Calculated lattice parameter a, density and Fermi velocity of crystals with the Heusler structure

Calculations with TPSS in VASP 6.6.1 provide the lattice parameter a, density and Fermi velocity of 17 crystals with the Heusler structure, which are set out in the table below. The column of mean atomic masses stands apart from the rest, as these values follow from the formula rather than from the calculations.

```
crystal  a (Å)  density (g/cm³)  mean atomic mass (u)  mean Fermi velocity (×10⁵ m/s)
MnAlCu2  5.872              6.9                  52.3                            7.65
MnAlNi2  5.739              7.0                  49.8                            4.34
VBeFe2   5.455              7.0                  42.9                            2.40
MnAlCo2  5.646              7.4                  49.9                            1.60
AlGaNi2  5.749              7.5                  53.5                            7.24
MnGaNi2  5.739              8.5                  60.5                            4.25
ZrInCu2  6.379              8.5                  83.3                            6.88
MnGaCo2  5.657              8.9                  60.6                            2.14
MnAg2Sn  6.612              8.9                  97.3                            7.35
MnNi2Sn  5.987              9.0                  72.8                            4.65
AlGaRu2  5.996              9.2                  74.7                            4.98
NiCu2Sn  5.998              9.4                  76.1                            7.58
MnGaPd2  6.141              9.7                  84.4                            6.53
MnRh2Sn  6.243             10.4                  94.9                            4.53
HfVFe2   5.982             10.6                  85.3                            2.81
NiAu2Sn  6.460             14.1                 142.8                            5.94
MnGaPt2  6.176             14.5                 128.7                            6.38
```

On the whole, crystals with a higher mean atomic mass also tend to have a larger lattice parameter a, although the tendency is not without exceptions. MnGaCo2 runs against this tendency: its mean atomic mass of 60.6 u is higher than that of MnAlCu2 (52.3 u), yet its lattice parameter a, 5.657 Å, is smaller than the 5.872 Å found for MnAlCu2. Within this set, MnAg2Sn has the largest lattice parameter a, at 6.612 Å, whereas VBeFe2 has the smallest lattice parameter a, at 5.455 Å. Each step down the group in the series MnGaNi2 5.739 Å, MnGaPd2 6.141 Å, MnGaPt2 6.176 Å brings an increase in the lattice parameter a.